The table below lists the work function, density of states near the Fermi level and mean nearest-neighbour distance of 13 films that contain nickel, all calculated with optB88-vdW in CP2K.

```
crystal               crystal structure                     film  work function (eV)  DOS within 0.2 eV of the Fermi level (states/eV per atom)  mean nearest-neighbour distance (Å)
AlNi(110)                     CsCl type                   16.4 Å               5.012                                                       0.49                                 2.48
NiPdSiGe(100)                         –   8 Å, Ge at the surface               4.557                                                       0.44                                 2.37
HfNi(001)                             –   8 Å, Hf at the surface               4.262                                                       0.84                                 2.57
NiSi(001)                             –  11 Å, Ni at the surface               4.830                                                       0.39                                 2.28
Zr2Ni5Pd5Si5Ge3(100)                  –   8 Å, Zr at the surface               4.053                                                       0.32                                 2.40
CoNi3Si4(001)                         –  11 Å, Co at the surface               4.772                                                       0.38                                 2.28
Al2NiCuAg(001)                        –   9 Å, Ni at the surface               4.729                                                       0.37                                 2.41
HfTiNi2(001)                          –   8 Å, Ti at the surface               4.270                                                       1.07                                 2.48
HfNi3Si4(001)                         –  11 Å, Hf at the surface               4.568                                                       0.36                                 2.34
NiCu5(100)                         C2/m                    8.2 Å               5.136                                                       0.45                                 2.52
Ni3PtSi4(001)                         –  11 Å, Pt at the surface               4.926                                                       0.35                                 2.30
Ni3PdSi4(001)                         –  11 Å, Pd at the surface               4.863                                                       0.34                                 2.29
ZrHfNi2(001)                          –   8 Å, Zr at the surface               4.156                                                       0.82                                 2.59
```

In most cases a higher density of states near the Fermi level goes with a larger mean nearest-neighbour distance. NiSi(001) and Zr2Ni5Pd5Si5Ge3(100) are a case where the tendency fails, since NiSi(001) has the higher density of states near the Fermi level (0.39 states/eV per atom compared with 0.32 states/eV per atom) but a mean nearest-neighbour distance that is smaller (2.28 Å compared with 2.40 Å). Looking at the density of states near the Fermi level, the two ends of the range are HfTiNi2(001) at 1.07 states/eV per atom and Zr2Ni5Pd5Si5Ge3(100) at 0.32 states/eV per atom.